## Films that contain cadmium: computed mean nearest-neighbour distance, band gap, ionisation energy and surface energy

The table below lists the mean nearest-neighbour distance, band gap, ionisation energy and surface energy of 9 films that contain cadmium, calculated with PBEsol in GPAW 26.7.0.

\begin{tabular}{lrrrrrr}
\hline
crystal & crystal structure & film & mean nearest-neighbour distance (Å) & band gap (eV) & ionisation energy (eV) & surface energy (J/m²) \\
\hline
ZnCd3Se2S2(010) & Cm & 4.1 Å & 2.3811 & 2.37 & 6.047 & 0.3 \\
Cd3Br4F2(100) & I4/mmm & 11.9 Å & 2.3983 & 1.78 & 6.893 & 0.1 \\
CdSnP2(11-20) & P3m1 & 4.1 Å & 2.4392 & 1.52 & 5.570 & 0.4 \\
ZnCd3Se3S(010) & Cm & 8.3 Å & 2.4575 & 1.71 & 5.876 & 0.3 \\
CdAs(010) & Pbca & 7.8 Å & 2.5504 & 0.67 & 4.606 & 0.5 \\
Cd2AsBr(11-20) & P3m1 & 6.7 Å & 2.5790 & 1.11 & 5.311 & 0.2 \\
ZnCd2Te2Se(010) & Imm2 & 8.8 Å & 2.6119 & 1.16 & 5.222 & 0.3 \\
CaCdAsBr(11-20) & P-6m2 & 7.2 Å & 2.6930 & 1.63 & 4.461 & 0.1 \\
CdTe(110) & zinc blende & 13.9 Å & 2.7681 & 1.22 & 5.239 & 0.3 \\
\hline
\end{tabular}

The lowest ionisation energy is obtained for CaCdAsBr(11-20) (4.461 eV) and the highest ionisation energy for Cd3Br4F2(100) (6.893 eV). A higher ionisation energy mostly goes together with a smaller mean nearest-neighbour distance in this table. An exception is found for CdTe(110) and CdAs(010): CdTe(110) has the higher ionisation energy of the two (5.239 eV against 4.606 eV), yet its mean nearest-neighbour distance is larger (2.7681 Å against 2.5504 Å).